The following table contains calculated values of the substitution energy, change in volume per atom and density of states near the Fermi level for 8 sodium-doped crystals. The calculations were carried out in the unnamed plane-wave code with HSE06.

| crystal | crystal structure | defect | substitution energy (eV) | change in volume (%) | DOS within 0.4 eV of the Fermi level (states/eV per atom) |
|---|---|---|---|---|---|
| RuO2 | P4_2/mnm | Na-doped, cell of 24 atoms | 1.520 | 2.6 | 0.26 |
| Sc2C | CdI2 type | Na-doped, cell of 27 atoms | 2.495 | 1.4 | 0.48 |
| WSi2 | I4/mmm | Na-doped, cell of 48 atoms | 4.728 | 0.9 | 0.10 |
| HfC | rock salt | Na-doped, cell of 32 atoms | 8.171 | 0.7 | 0.21 |
| MoN | P6_3mc | Na-doped, cell of 32 atoms | 1.658 | 0.6 | 0.27 |
| ZrHfSn | P-62m | Na-doped, cell of 27 atoms | 1.749 | 0.2 | 0.47 |
| W | bcc | Na-doped, cell of 32 atoms | 4.346 | 0.1 | 0.32 |
| Sr6TaO8 | Fm-3m | Na-doped, cell of 30 atoms | -0.100 | -2.2 | 0.14 |

In this set of crystals, the density of states near the Fermi level shows no clear dependence on the change in volume per atom. Defect energies are for neutral defects, with atoms exchanged with the pure elements.